Lattice parameter a, maximum zone-centre phonon frequency without LO shift and formation energy of crystals of space group R-3m that contain carbon

For 6 crystals of space group R-3m that contain carbon, the lattice parameter a, maximum zone-centre phonon frequency without LO shift and formation energy were calculated with LDA using the unnamed plane-wave code. The values are given below.

```json
[
  {"crystal": "Tl4C3", "a (Å)": 3.7890, "max. phonon at Γ, no LO shift (cm⁻¹)": 454, "formation energy (eV/atom)": 1.592},
  {"crystal": "Sc4C3", "a (Å)": 3.6970, "max. phonon at Γ, no LO shift (cm⁻¹)": 619, "formation energy (eV/atom)": -0.344},
  {"crystal": "Zr5Si2C3", "a (Å)": 3.2796, "max. phonon at Γ, no LO shift (cm⁻¹)": 620, "formation energy (eV/atom)": -0.885},
  {"crystal": "YTaC2", "a (Å)": 3.2488, "max. phonon at Γ, no LO shift (cm⁻¹)": 688, "formation energy (eV/atom)": -0.575},
  {"crystal": "Au4C3", "a (Å)": 3.1853, "max. phonon at Γ, no LO shift (cm⁻¹)": 618, "formation energy (eV/atom)": 1.653},
  {"crystal": "TiWC2", "a (Å)": 3.0236, "max. phonon at Γ, no LO shift (cm⁻¹)": 734, "formation energy (eV/atom)": -0.536}
]
```

The largest lattice parameter a in the table is found for Tl4C3 (3.7890 Å), and the smallest lattice parameter a for TiWC2 (3.0236 Å). A higher maximum zone-centre phonon frequency without LO shift mostly goes together with a smaller lattice parameter a in this table. An exception is found for Zr5Si2C3 and Au4C3: Zr5Si2C3 has the higher maximum zone-centre phonon frequency without LO shift of the two (620 cm⁻¹ against 618 cm⁻¹), yet its lattice parameter a is larger (3.2796 Å against 3.1853 Å).